**Calculated Poisson's ratio, longitudinal speed of sound, mean nearest-neighbour distance and elastic constant C12 of crystals with the rock-salt structure**

Calculations with PET-OMAD-S in UPET gave the Poisson's ratio, longitudinal speed of sound, mean nearest-neighbour distance and elastic constant C12 of 9 crystals with the rock-salt structure, which are listed in the table.

| crystal | Poisson's ratio | longitudinal speed of sound (km/s) | mean nearest-neighbour distance (Å) | C12 (GPa) |
|---|---|---|---|---|
| MgO | 0.1919 | 9.66 | 2.11 | 97.24 |
| CaO | 0.2184 | 7.84 | 2.38 | 55.89 |
| SrO | 0.2388 | 5.64 | 2.56 | 45.69 |
| ZrC | 0.2450 | 7.87 | 2.33 | 97.92 |
| TiAs | 0.2727 | 5.85 | 2.56 | 40.74 |
| BaO | 0.2767 | 4.50 | 2.76 | 42.67 |
| VN | 0.2941 | 9.07 | 2.04 | 168.47 |
| CdSe | 0.3010 | 3.87 | 2.82 | 37.20 |
| SiGe | 0.3082 | 5.39 | 2.58 | 32.10 |

Across the table, the elastic constant C12 ranged from 32.10 GPa for SiGe to 168.47 GPa for VN. Crystals with a larger mean nearest-neighbour distance mostly had a lower elastic constant C12.

Against this, ZrC had a larger mean nearest-neighbour distance than MgO (2.33 Å and 2.11 Å), while its elastic constant C12 was higher (97.92 GPa and 97.24 GPa). The series MgO 97.24 GPa, CaO 55.89 GPa, SrO 45.69 GPa, BaO 42.67 GPa differed in one element only, taken down a group, and the elastic constant C12 dropped at each step.